The table below lists the calculated substitution energy and distance to the site's neighbours of 10 fluorine-doped crystals, obtained with r2SCAN in the unnamed code.

```
crystal	crystal structure	defect	substitution energy (eV)	mean distance to neighbours (Å)
CoPtO2	R-3m	F-doped, cell of 28 atoms	1.1	2.0101
CaCuO2	P4/mmm	F-doped, cell of 32 atoms	-1.4	2.0118
Ti2C	R-3m	F-doped, cell of 36 atoms	-1.1	2.2233
Mg2ZnCdO4	P3m1	F-doped, cell of 32 atoms	-0.1	2.2262
Ba2NbGaO6	P4/mmm	F-doped, cell of 40 atoms	-0.9	2.2268
Na2BiSbO4	C2	F-doped, cell of 32 atoms	-0.5	2.3001
NbN	NiAs type	F-doped, cell of 36 atoms	1.7	2.3199
Ba2CuO3	Immm	F-doped, cell of 30 atoms	-1.8	2.3294
Zr3O	P6_322	F-doped, cell of 24 atoms	1.9	2.3562
CuSn3O4	–	F-doped, sheet, cell of 32 atoms	-1.1	2.3725
```

No obvious connection between the substitution energy and the distance to the site's neighbours emerges from these values.

Here the defects carry no charge, and their energies assume that atoms are exchanged with the pure elements.